Computed shear modulus, longitudinal speed of sound and mean nearest-neighbour distance of crystals of 5 elements

Calculations with PET-OMat-S in UPET supplied the shear modulus, longitudinal speed of sound and mean nearest-neighbour distance shown for the 11 crystals of 5 elements in this table.

```
crystal,structure,shear modulus (GPa),longitudinal speed of sound (km/s),mean nearest-neighbour distance (Å)
Mg4Hg2Te4SeS,C2,13.51,3.39,2.69
Al8SiCS2N4,Amm2,68.97,8.79,2.02
Ti2NbVCr2N6,P-3m1,126.30,8.24,2.09
Ni3Pd2PtSiGe2,Pm,45.62,4.70,2.38
ScAl2Ga2InN6,Cm,77.66,7.33,1.96
CdGeSn4Se3S3,P2/m,22.99,3.88,2.86
GaIn3Sb2AsP,Pm,25.62,3.93,2.60
Al4Cu2AsPSe4,C222,32.68,5.20,2.41
In12BiSb2As3P6,P1,24.16,3.89,2.63
CuAgHgSiTe4,I-4,16.34,3.22,2.65
CaMgGaAgSe4,I-4,10.64,3.72,2.55
```

- The largest mean nearest-neighbour distance in the set belongs to CdGeSn4Se3S3 (2.86 Å), and the smallest belongs to ScAl2Ga2InN6 (1.96 Å).
- On the whole, the mean nearest-neighbour distance runs against the longitudinal speed of sound. Where the longitudinal speed of sound is higher, the mean nearest-neighbour distance is usually smaller.
- Not every pair follows it, however. For CdGeSn4Se3S3 the longitudinal speed of sound is 3.88 km/s and for CuAgHgSiTe4 it is 3.22 km/s, so CdGeSn4Se3S3 has the higher longitudinal speed of sound, but its mean nearest-neighbour distance of 2.86 Å is larger than the 2.65 Å found for CuAgHgSiTe4.
- In12BiSb2As3P6 is also an exception when set beside CaMgGaAgSe4, because its longitudinal speed of sound of 3.89 km/s is higher than the 3.72 km/s of CaMgGaAgSe4 while its mean nearest-neighbour distance of 2.63 Å is larger than the 2.55 Å of CaMgGaAgSe4.

Not all of the crystals listed here are necessarily accessible in practice, since calculations of this kind do not settle that question, and some exist only on paper.